### Computed mean nearest-neighbour distance, layer spacing and interlayer binding energy for sheets that contain selenium

The table below lists the calculated mean nearest-neighbour distance, layer spacing and interlayer binding energy of 7 sheets that contain selenium. All values were obtained with PET-OMat-S+D3(BJ) in UPET.

```
crystal	form	mean nearest-neighbour distance (Å)	layer spacing (Å)	binding energy of the two layers (J/m²)
Bi2Se3	parallel, Se over Bi	2.901	9.693	0.33
WTeSe	turned 180°, Te over W	2.606	6.663	0.57
Al2TeSe	parallel, Se over Te	2.553	8.917	0.18
MoSe2	turned 180°, Se over a hollow	2.527	6.346	0.52
PtSe2	parallel, Se over Pt	2.516	5.431	0.48
GaSe	turned 180°, Se over a hollow	2.465	7.891	0.28
WSeS	turned 180°, Se over S	2.454	6.777	0.40
```

There is a broad tendency for the layer spacing to be smaller in crystals whose interlayer binding energy is higher. Compare WTeSe with PtSe2. The interlayer binding energy is higher for WTeSe (0.57 J/m² against 0.48 J/m²), but the layer spacing of WTeSe is larger (6.663 Å against 5.431 Å). The layer spacing ranges from 5.431 Å for PtSe2 up to 9.693 Å for Bi2Se3.